# Computed density of states near the Fermi level and work function of films with (11-20) faces

The table lists the density of states near the Fermi level and work function of 9 films with (11-20) faces, calculated with PBEsol in SIESTA 5.4.2. The crystal structures had been relaxed with r2SCAN before these calculations.

| crystal | crystal structure | film | DOS within 0.2 eV of the Fermi level (states/eV per atom) | work function (eV) |
|---|---|---|---|---|
| NbVC(11-20) | P3m1 | 7.5 Å | 0.8 | 2.99 |
| Zr2TaSiC4(11-20) | P3m1 | 5.1 Å | 0.4 | 3.26 |
| TiV2C2(11-20) | R-3m | 10.3 Å | 0.6 | 3.28 |
| HfTaN2(11-20) | P-6m2 | 4.5 Å | 0.7 | 3.53 |
| TiNbC2(11-20) | R-3m | 7.7 Å | 0.3 | 3.64 |
| NbS(11-20) | NiAs type | 8.1 Å | 0.8 | 3.84 |
| AlCu(11-20) | WC type | 6.9 Å | 0.3 | 4.06 |
| VMoN2(11-20) | P-6m2 | 7.0 Å | 0.6 | 4.10 |
| VGe2(11-20) | P6_222 | 4.0 Å | 0.7 | 4.40 |

The work function ranged from 2.99 eV for NbVC(11-20) to 4.40 eV for VGe2(11-20). We found no systematic connection between the density of states near the Fermi level and the work function here. Averaged over the 4 crystals that contain carbon, the work function was 3.29 eV. The remaining crystals averaged 3.99 eV.